## Bulk modulus, Young's modulus, Poisson's ratio and longitudinal speed of sound across crystals of three elements

Here are 11 crystals of three elements with their bulk modulus, Young's modulus, Poisson's ratio and longitudinal speed of sound. The values come from LDA calculations run in GPAW.

<table>
<tr><th>crystal</th><th>structure</th><th>bulk modulus (GPa)</th><th>Young's modulus (GPa)</th><th>Poisson's ratio</th><th>longitudinal speed of sound (km/s)</th></tr>
<tr><td>HgCdTe2</td><td>P-4m2</td><td>47.21</td><td>41.53</td><td>0.35</td><td>3.071</td></tr>
<tr><td>Hg3PbF8</td><td>Pm-3m</td><td>112.57</td><td>64.68</td><td>0.40</td><td>3.902</td></tr>
<tr><td>In3AsP2</td><td>Imm2</td><td>68.61</td><td>84.27</td><td>0.29</td><td>4.616</td></tr>
<tr><td>LiAlSi</td><td>half-Heusler</td><td>68.54</td><td>133.36</td><td>0.18</td><td>8.384</td></tr>
<tr><td>Mg4AuRh3</td><td>Im-3m</td><td>131.76</td><td>158.39</td><td>0.30</td><td>4.999</td></tr>
<tr><td>TaVF</td><td>Cm</td><td>169.40</td><td>179.31</td><td>0.32</td><td>4.913</td></tr>
<tr><td>AlCuPt</td><td>Imm2</td><td>200.22</td><td>182.22</td><td>0.35</td><td>4.897</td></tr>
<tr><td>SiSn3C4</td><td>P-43m</td><td>163.94</td><td>264.41</td><td>0.23</td><td>6.911</td></tr>
<tr><td>BaGeO3</td><td>cubic perovskite</td><td>179.79</td><td>316.13</td><td>0.21</td><td>6.962</td></tr>
<tr><td>Al2CoIr</td><td>P4/mmm</td><td>233.28</td><td>323.47</td><td>0.27</td><td>6.203</td></tr>
<tr><td>B2PN</td><td>R3m</td><td>234.31</td><td>464.02</td><td>0.17</td><td>12.397</td></tr>
</table>

Crystals with a higher Poisson's ratio mostly have a lower longitudinal speed of sound, though not in every case. Compare TaVF and In3AsP2: TaVF has a Poisson's ratio of 0.32 and In3AsP2 one of 0.29, so TaVF has the higher Poisson's ratio. Its longitudinal speed of sound is higher, though: 4.913 km/s for TaVF, 4.616 km/s for In3AsP2. The highest longitudinal speed of sound belongs to B2PN (12.397 km/s), the lowest to HgCdTe2 (3.071 km/s).